### Table of volume per atom and density for crystals of space group P6_3/mmc

This table gives volume per atom and density for 9 crystals of space group P6_3/mmc. None of these values are measured. They come from optB88-vdW calculations carried out in CP2K. Unlike the other columns, the mean atomic mass follows from the chemical formula and needs no calculation.

<table>
<tr><th>crystal</th><th>mean atomic mass (u)</th><th>volume per atom (Å³)</th><th>density (g/cm³)</th></tr>
<tr><td>Li2Pt</td><td>70</td><td>13.74</td><td>8.42</td></tr>
<tr><td>HfSe2</td><td>112</td><td>25.78</td><td>7.22</td></tr>
<tr><td>MoTe2</td><td>117</td><td>27.21</td><td>7.14</td></tr>
<tr><td>MgAg2</td><td>80</td><td>20.03</td><td>6.63</td></tr>
<tr><td>NbC</td><td>52</td><td>13.40</td><td>6.50</td></tr>
<tr><td>Na2Pt</td><td>80</td><td>20.99</td><td>6.36</td></tr>
<tr><td>GaInSe3</td><td>84</td><td>26.21</td><td>5.34</td></tr>
<tr><td>BAs</td><td>43</td><td>18.79</td><td>3.79</td></tr>
<tr><td>BaLiP</td><td>58</td><td>25.89</td><td>3.75</td></tr>
</table>

The volume per atom is largest for MoTe2 (27.21 Å³) and smallest for NbC (13.40 Å³). The volume per atom and the mean atomic mass tend to go together in this table: a larger volume per atom usually comes with a higher mean atomic mass. BaLiP and MgAg2 go against this trend. BaLiP has the larger volume per atom of the two (25.89 Å³ against 20.03 Å³), yet its mean atomic mass (58 u) is lower than that of MgAg2 (80 u).